The mean nearest-neighbour distance and band gap of 17 sheets that contain tin have been calculated with rev-vdW-DF2, using Quantum ESPRESSO. The results are collected in the following table.

```json
[
  {"crystal": "TaSn3Se8", "form": "single layer", "mean nearest-neighbour distance (Å)": 2.65, "band gap (eV)": 0.00},
  {"crystal": "SnTeSe", "form": "single layer", "mean nearest-neighbour distance (Å)": 2.84, "band gap (eV)": 0.00},
  {"crystal": "CaSnTeSe2", "form": "single layer", "mean nearest-neighbour distance (Å)": 2.84, "band gap (eV)": 0.00},
  {"crystal": "SnPbTeSe2", "form": "single layer", "mean nearest-neighbour distance (Å)": 2.84, "band gap (eV)": 0.00},
  {"crystal": "SnBi2Te2Se2", "form": "2 layers", "mean nearest-neighbour distance (Å)": 2.97, "band gap (eV)": 0.00},
  {"crystal": "BaSnTeSe2", "form": "single layer", "mean nearest-neighbour distance (Å)": 2.97, "band gap (eV)": 0.00},
  {"crystal": "SrSnTeSe2", "form": "single layer", "mean nearest-neighbour distance (Å)": 2.91, "band gap (eV)": 0.00},
  {"crystal": "ZrSn2Se6", "form": "2 layers", "mean nearest-neighbour distance (Å)": 2.71, "band gap (eV)": 0.18},
  {"crystal": "ZrSnS4", "form": "single layer", "mean nearest-neighbour distance (Å)": 2.57, "band gap (eV)": 0.23},
  {"crystal": "SnSeS", "form": "4 layers", "mean nearest-neighbour distance (Å)": 2.66, "band gap (eV)": 0.48},
  {"crystal": "GeSnSb4Te8", "form": "single layer", "mean nearest-neighbour distance (Å)": 3.02, "band gap (eV)": 0.56},
  {"crystal": "SnBiSbS4", "form": "2 layers", "mean nearest-neighbour distance (Å)": 2.79, "band gap (eV)": 0.58},
  {"crystal": "PtSnS4", "form": "single layer", "mean nearest-neighbour distance (Å)": 2.44, "band gap (eV)": 1.17},
  {"crystal": "ZnSnSeS", "form": "single layer", "mean nearest-neighbour distance (Å)": 2.49, "band gap (eV)": 1.76},
  {"crystal": "BaSnF4", "form": "2 layers", "mean nearest-neighbour distance (Å)": 2.34, "band gap (eV)": 3.51},
  {"crystal": "BaSn2PbF8", "form": "2 layers", "mean nearest-neighbour distance (Å)": 2.28, "band gap (eV)": 3.91},
  {"crystal": "ZrSnF6", "form": "2 layers", "mean nearest-neighbour distance (Å)": 2.09, "band gap (eV)": 4.14}
]
```

Crystals with a larger mean nearest-neighbour distance tend to have a smaller band gap. One exception is given by GeSnSb4Te8, whose mean nearest-neighbour distance (3.02 Å) is larger than that of TaSn3Se8 (2.65 Å) while its band gap (0.56 eV) is larger than that of TaSn3Se8 (0.00 eV).